# Computed band gap, volume per atom and formation energy for a set of crystals of space group Cmcm that contain sulfur

Calculated values (LDA, SIESTA 5.4.2) of the band gap, volume per atom and formation energy are tabulated for 10 crystals of space group Cmcm that contain sulfur. Unlike the other columns, the mean atomic mass is fixed by the formula.

```
crystal,band gap (eV),volume per atom (Å³),formation energy (eV/atom),mean atomic mass (u)
AgBiSCl2,0.910,22.495,-0.8370,84
SnS,0.000,22.689,-0.6229,75
CuBiSCl2,0.660,20.233,-0.8252,75
Pb3SO6,2.255,17.146,-1.5277,75
WS3,0.000,25.166,-0.1991,70
LiBiSCl2,2.301,20.551,-1.3554,64
BaZnSO,2.047,18.454,-2.1400,63
BaSO4,5.664,15.944,-2.5298,39
CdSO4,3.289,11.701,-1.5920,35
CaSO4,6.118,11.974,-2.5366,23
```

The formation energy and the band gap tend to move in opposite directions. An exception is LiBiSCl2: its formation energy is higher than that of BaZnSO (-1.3554 eV/atom against -2.1400 eV/atom), yet its band gap is larger (2.301 eV against 2.047 eV).